Calculated values of density, mean nearest-neighbour distance and formation energy for crystals that contain silicon

The following table gives the density, mean nearest-neighbour distance and formation energy for 9 crystals that contain silicon. These values come from PET-OMat-S calculations carried out in UPET 0.3.1.

| crystal | structure | density (g/cm³) | mean nearest-neighbour distance (Å) | formation energy (eV/atom) |
|---|---|---|---|---|
| WSi3C4 | P-43m | 5.798 | 1.9333 | 0.1970 |
| Si11C | C2 | 2.422 | 2.1778 | 0.0766 |
| Co2SiGe | Pmn2_1 | 7.260 | 2.3120 | -0.3454 |
| Si7Sn | C2/m | 2.972 | 2.3864 | 0.0751 |
| V3Si | Pm-3n | 5.780 | 2.4202 | -0.4664 |
| Mn2CrSi | Heusler | 7.133 | 2.4307 | -0.3605 |
| Pd4SiGe | P4/mmm | 8.934 | 2.4914 | -0.5434 |
| TaNbMoSi6 | P222_1 | 6.935 | 2.5621 | -0.4839 |
| MgAl2Si2 | P-3m1 | 2.322 | 2.5726 | -0.0024 |

The formation energy mostly decreases as the mean nearest-neighbour distance increases. The trend does not hold for MgAl2Si2 and V3Si. Although the mean nearest-neighbour distance of MgAl2Si2 is larger (2.5726 Å compared with 2.4202 Å), its formation energy is higher, at -0.0024 eV/atom against -0.4664 eV/atom. TaNbMoSi6 and MgAl2Si2 are close in mean nearest-neighbour distance (2.5621 Å versus 2.5726 Å) but differ clearly in formation energy (-0.4839 eV/atom versus -0.0024 eV/atom).